# Electron mean free path at 300 K, phonon-limited resistivity at 300 K and transverse speed of sound of crystals that contain lutetium

This screening covered 11 crystals that contain lutetium. Their electron mean free path at 300 K, phonon-limited resistivity at 300 K and transverse speed of sound were computed with PBEsol in the unnamed plane-wave code and are collected in the table.

| crystal | electron mean free path at 300 K (nm) | resistivity from phonons at 300 K (μΩ cm) | transverse speed of sound (km/s) |
|---|---|---|---|
| LuZrN2 (R-3m) | 9.4 | 12.05 | 4.138 |
| LuAu (CsCl type) | 6.3 | 18.59 | 1.690 |
| LuB2 (P6/mmm) | 11.7 | 9.54 | 4.307 |
| LuIn3 (Cu3Au type) | 10.2 | 11.91 | 1.748 |
| LuAl2 (cubic Laves) | 6.7 | 25.36 | 3.184 |
| LuAl3 (Cu3Au type) | 18.7 | 7.38 | 3.429 |
| Lu3Sb2S (P-3m1) | 7.8 | 33.98 | 2.250 |
| LuAu2 (I4/mmm) | 20.3 | 7.97 | 1.738 |
| LuH2 (fluorite) | 11.8 | 11.81 | 2.601 |
| Lu3MgO (Pm-3m) | 7.4 | 29.67 | 2.460 |
| LuAg (CsCl type) | 9.0 | 13.84 | 1.830 |

We see no consistent pattern linking phonon-limited resistivity at 300 K to transverse speed of sound among these crystals. Although the phonon-limited resistivity at 300 K of LuZrN2 (12.05 μΩ cm) is close to that of LuIn3 (11.91 μΩ cm), their transverse speed of sound differs clearly, at 4.138 km/s and 1.748 km/s. LuB2 has the highest transverse speed of sound in the set, at 4.307 km/s, while the lowest transverse speed of sound belongs to LuAu, at 1.690 km/s.